## Maximum zone-centre phonon frequency without LO shift and formation energy for a set of crystals of space group P6_3mc

We calculate the maximum zone-centre phonon frequency without LO shift and formation energy of 15 crystals of space group P6_3mc. We use PBEsol and run the calculations in VASP. The table below shows the results.

| crystal | max. phonon at Γ, no LO shift (cm⁻¹) | formation energy (eV/atom) |
|---|---|---|
| RbCdI3 | 146 | -1.09 |
| ZnPbS2 | 313 | -0.49 |
| CaCdGeP2 | 305 | -0.43 |
| KHgSb | 128 | -0.29 |
| KCdSb | 158 | -0.28 |
| LiBeSb | 462 | -0.27 |
| NaSnN | 522 | -0.18 |
| TiSi2C3 | 853 | -0.14 |
| KBeSb | 498 | -0.11 |
| HfSi2C3 | 869 | -0.08 |
| ZrSi2C3 | 859 | -0.04 |
| SiGe3 | 395 | 0.01 |
| CuCSN | 2197 | 0.14 |
| AgCSN | 2206 | 0.26 |
| GeC | 768 | 0.36 |

The formation energy ranges from -1.09 eV/atom for RbCdI3 to 0.36 eV/atom for GeC. The table shows a trend. The formation energy is usually higher in crystals whose maximum zone-centre phonon frequency without LO shift is higher.

An exception is TiSi2C3 against SiGe3. Its maximum zone-centre phonon frequency without LO shift is higher (853 cm⁻¹ against 395 cm⁻¹), yet its formation energy is lower (-0.14 eV/atom against 0.01 eV/atom). We see the same break with HfSi2C3 and GeC. For HfSi2C3, the maximum zone-centre phonon frequency without LO shift is 869 cm⁻¹ and the formation energy is -0.08 eV/atom. For GeC, the maximum zone-centre phonon frequency without LO shift is 768 cm⁻¹ and the formation energy is 0.36 eV/atom. So HfSi2C3 has the higher maximum zone-centre phonon frequency without LO shift, yet its formation energy is lower. The 3 crystals that contain cadmium have a mean formation energy of -0.60 eV/atom. The others have a mean of -0.07 eV/atom.